The table below collects the maximum atomic spin moment and density of states near the Fermi level of 13 films that contain nickel, all of which were calculated at the PBE level with VASP.

| crystal | crystal structure | film | max. spin moment of an atom (μB) | DOS within 0.2 eV of the Fermi level (states/eV per atom) |
|---|---|---|---|---|
| Ni2Ag3(001) | – | 10 Å, Ni at the surface | 0.57 | 1.7 |
| Ni2AgAu(010) | C2/m | 8.3 Å | 0.63 | 1.1 |
| NiAu(10-10) | R-3m | 6.5 Å | 0.69 | 1.5 |
| Ni5Pt2(110) | – | 9 Å, Pt at the surface | 0.72 | 1.7 |
| NiPd(110) | P4/mmm | 11.5 Å | 0.87 | 1.7 |
| NiPd5(10-10) | P-3m1 | 4.8 Å | 0.92 | 1.8 |
| CoNiCu(010) | Imm2 | 7.2 Å | 1.85 | 1.2 |
| FeCoNi(11-20) | P3m1 | 3.8 Å | 2.92 | 1.3 |
| FeNi(11-20) | WC type | 6.3 Å | 2.99 | 1.0 |
| Fe4CoNi2(0001) | R-3m | 17.2 Å | 3.00 | 1.1 |
| MnAl2Ni(110) | P4/mmm | 5.9 Å | 3.13 | 0.8 |
| Mn2Fe4Ni3(10-10) | – | 10 Å, Mn at the surface | 3.69 | 1.1 |
| Mn2Fe2Ni(001) | – | 7 Å, Mn at the surface | 3.69 | 0.9 |

The density of states near the Fermi level spans the range from 0.8 states/eV per atom for MnAl2Ni(110) to 1.8 states/eV per atom for NiPd5(10-10). The data suggest that the maximum atomic spin moment is generally smaller in crystals whose density of states near the Fermi level is higher. A counterexample is provided by NiPd5(10-10), whose density of states near the Fermi level is higher than that of Ni2AgAu(010) (1.8 states/eV per atom against 1.1 states/eV per atom) while its maximum atomic spin moment is larger (0.92 μB against 0.63 μB). Likewise, NiPd(110) has a higher density of states near the Fermi level than NiAu(10-10), with 1.7 states/eV per atom against 1.5 states/eV per atom, but its maximum atomic spin moment of 0.87 μB is nonetheless larger than that of NiAu(10-10), which is 0.69 μB. For the 3 crystals that contain manganese, the mean density of states near the Fermi level comes to 0.9 states/eV per atom, and for the remaining crystals to 1.4 states/eV per atom.